## Computed minimum direct gap, electron affinity and surface energy of selected films that contain fluorine

For 10 films that contain fluorine, the minimum direct gap, electron affinity and surface energy were calculated in Quantum ESPRESSO with PBE. The results are tabulated here.

<table>
<tr><th>crystal</th><th>crystal structure</th><th>film</th><th>minimum direct gap (eV)</th><th>electron affinity (eV)</th><th>surface energy (J/m²)</th></tr>
<tr><td>MgZnF4(100)</td><td>P-42_1m</td><td>4.7 Å</td><td>4.8</td><td>4.150</td><td>0.52</td></tr>
<tr><td>K2PtF6(10-10)</td><td>P-3m1</td><td>20.4 Å</td><td>2.5</td><td>3.349</td><td>0.18</td></tr>
<tr><td>NaF(001)</td><td>rock salt</td><td>9.4 Å</td><td>5.6</td><td>1.203</td><td>0.26</td></tr>
<tr><td>Sr2ClF3(11-20)</td><td>R3m</td><td>4.2 Å</td><td>5.1</td><td>1.659</td><td>0.37</td></tr>
<tr><td>Ca2ClF3(11-20)</td><td>R3m</td><td>3.9 Å</td><td>5.3</td><td>1.759</td><td>0.39</td></tr>
<tr><td>CaF2(111)</td><td>fluorite</td><td>12.5 Å</td><td>6.9</td><td>1.417</td><td>0.37</td></tr>
<tr><td>CaZnF4(001)</td><td>I4_1/a</td><td>5.6 Å</td><td>5.1</td><td>3.165</td><td>0.38</td></tr>
<tr><td>Ca2NF(11-20)</td><td>R-3m</td><td>7.1 Å</td><td>1.0</td><td>1.972</td><td>1.10</td></tr>
<tr><td>K2TiF6(10-10)</td><td>P-3m1</td><td>10.1 Å</td><td>4.8</td><td>2.678</td><td>0.17</td></tr>
<tr><td>LiHF2(11-20)</td><td>R-3m</td><td>9.1 Å</td><td>7.5</td><td>1.298</td><td>0.25</td></tr>
</table>

Where the minimum direct gap is larger, the electron affinity is usually smaller. MgZnF4(100) has a larger minimum direct gap than Ca2NF(11-20) (4.8 eV against 1.0 eV). Its electron affinity is nevertheless larger: 4.150 eV against 1.972 eV. Range of the minimum direct gap: from 1.0 eV for Ca2NF(11-20) to 7.5 eV for LiHF2(11-20).